For 9 point defects in crystals that contain calcium we list here the maximum gap near the Fermi level and defect formation energy, which were obtained from calculations with r2SCAN, carried out in GPAW 26.7.0.

```
crystal   crystal structure                                                    defect  max. gap near the Fermi level (eV)  defect formation energy (eV)
CaZn2P2               P-3m1                       Ca-on-Zn antisite, cell of 30 atoms                                1.22                         −0.22
CaMg2As2              P-3m1                       Ca-on-Mg antisite, cell of 30 atoms                                1.71                         −0.15
SrCaSi                 Pnma                       Ca-on-Sr antisite, cell of 24 atoms                                0.72                          0.08
CaSeO4               I4_1/a                               O vacancy, cell of 23 atoms                                3.71                          1.23
CsCaH3     cubic perovskite                               H vacancy, cell of 39 atoms                                2.63                          1.35
CaMg3H8                Immm  H vacancy (next to 1 Ca, 1 H and 2 Mg), cell of 23 atoms                                2.17                          1.38
CaH2                   Pnma                         He interstitial, cell of 25 atoms                                3.48                          1.41
CaCN2                  R-3m                         Ca interstitial, cell of 33 atoms                                1.85                          2.27
KCaCO3F               P-6m2                              Ca vacancy, cell of 27 atoms                                5.64                         10.99
```

Among these crystals the maximum gap near the Fermi level is largest for the Ca vacancy in KCaCO3F, at 5.64 eV, and smallest for the Ca-on-Sr antisite in SrCaSi, at 0.72 eV. A tendency can be seen between the two properties, in that a higher defect formation energy usually comes with a larger maximum gap near the Fermi level. A departure from this tendency is seen for the Ca interstitial in CaCN2 and the O vacancy in CaSeO4. Of the two, the Ca interstitial in CaCN2 has the higher defect formation energy, 2.27 eV compared with 1.23 eV, whereas its maximum gap near the Fermi level, 1.85 eV, is smaller than the 3.71 eV of the O vacancy in CaSeO4.